The table below lists the maximum shift of a host atom and outward shift of the neighbours of 14 point defects in crystals that contain phosphorus, calculated with SevenNet-l3i5 in SevenNet.

| crystal | crystal structure | defect | max. shift of a host atom (Å) | mean outward shift of neighbours (Å) |
|---|---|---|---|---|
| AlIn3P4 | P-4m2 | P-on-In antisite (site 1 of 2), cell of 32 atoms | 0.286 | -0.286 |
| Al2In2AsP3 | Pmm2 | In-on-Al antisite (next to 4 P), cell of 32 atoms | 0.157 | 0.153 |
| Al2PN | P3m1 | P-on-Al antisite (3-fold site), cell of 36 atoms | 0.577 | 0.462 |
| Mg3P2 | P-3m1 | Mg vacancy (4-fold site), cell of 29 atoms | 0.309 | 0.103 |
| AlGa2As2P | Pm | P-on-Al antisite (next to 1 As and 3 P), cell of 24 atoms | 0.077 | 0.028 |
| Al2Ga2SbAs2P | Fmm2 | P vacancy, cell of 31 atoms | 0.484 | -0.302 |
| GaInP2 | R3m | Ga-on-In antisite, cell of 28 atoms | 0.145 | -0.133 |
| Ga2AsP | R3m | P vacancy, cell of 27 atoms | 0.087 | 0.033 |
| In3AsP2 | P3m1 | As vacancy, cell of 23 atoms | 0.164 | -0.153 |
| ZnSnAsP | Cc | P vacancy, cell of 31 atoms | 0.472 | 0.038 |
| Al2InP3 | P3m1 | Al-on-P antisite (next to 1 Al and 3 In), cell of 24 atoms | 0.407 | 0.124 |
| Al5GaP6 | Cm | P vacancy (site 3 of 6), cell of 47 atoms | 0.416 | -0.275 |
| Al3In3AsP5 | P3m1 | In-on-Al antisite (site 3 of 3), cell of 36 atoms | 0.170 | 0.147 |
| AlGaIn2P4 | R3m | Al-on-In antisite (site 2 of 2), cell of 32 atoms | 0.157 | -0.137 |

Within this set, the maximum shift of a host atom does not vary in any consistent way with the outward shift of the neighbours.